Calculations with PET-OMAD-S in UPET provide the lattice parameter a and density of the 9 crystals of space group P-62m that contain germanium compiled below. The mean atomic mass requires no calculation, since it is fixed by the chemical formula.

```
crystal    a (Å)  mean atomic mass (u)  density (g/cm³)
HfRhGe     6.570                 118.0             12.3
Y10Si3Ge3  8.394                  74.5              5.1
Pd2Ge      6.706                  95.2             10.8
TiWGe      6.979                 101.4             10.9
CaAgGe     6.983                  73.5              5.9
YGaGe      7.162                  77.1              6.3
CaAuGe     6.929                 103.2              8.5
NbCrGe     6.688                  72.5              8.4
CaCdGe     7.226                  75.0              5.6
```

A higher density generally goes with a smaller lattice parameter a in this set. Comparing TiWGe with NbCrGe gives a counterexample. The density of TiWGe (10.9 g/cm³) exceeds that of NbCrGe (8.4 g/cm³), while the lattice parameter a of TiWGe (6.979 Å) is larger than that of NbCrGe (6.688 Å). With 8.394 Å, Y10Si3Ge3 shows the largest lattice parameter a of the crystals listed, whereas HfRhGe shows the smallest lattice parameter a, 6.570 Å.